### Table of density and mean nearest-neighbour distance for crystals of space group Fd-3m that contain tellurium

Calculations with MACE-MPA-0, performed in MACE, yield the density and mean nearest-neighbour distance of the 8 crystals of space group Fd-3m that contain tellurium listed below. The mean atomic mass is determined by the formula alone and requires no calculation.

| crystal | density (g/cm³) | mean atomic mass (u) | mean nearest-neighbour distance (Å) |
|---|---|---|---|
| Ga3Te4 | 5.83 | 102.8 | 2.744 |
| NaTe2O6 | 4.30 | 41.6 | 2.131 |
| RbTe2O6 | 4.96 | 48.5 | 2.137 |
| LiInTe2 | 5.68 | 94.2 | 3.020 |
| CsTe2O6 | 5.46 | 53.8 | 2.140 |
| SnTe2 | 6.10 | 124.6 | 2.981 |
| Al3Te4 | 4.96 | 84.5 | 2.726 |
| PtTe2 | 8.56 | 150.1 | 2.701 |

Crystals with a larger mean nearest-neighbour distance tend to have a higher mean atomic mass as well. An exception is LiInTe2 compared with PtTe2. Although LiInTe2 has the larger mean nearest-neighbour distance, 3.020 Å against 2.701 Å, its mean atomic mass of 94.2 u is lower than the 150.1 u of PtTe2. With respect to the mean nearest-neighbour distance, the extremes are LiInTe2 at 3.020 Å and NaTe2O6 at 2.131 Å. For Al3Te4 and PtTe2, nearly equal values of mean nearest-neighbour distance (2.726 Å, 2.701 Å) are accompanied by clearly different values of mean atomic mass (84.5 u, 150.1 u).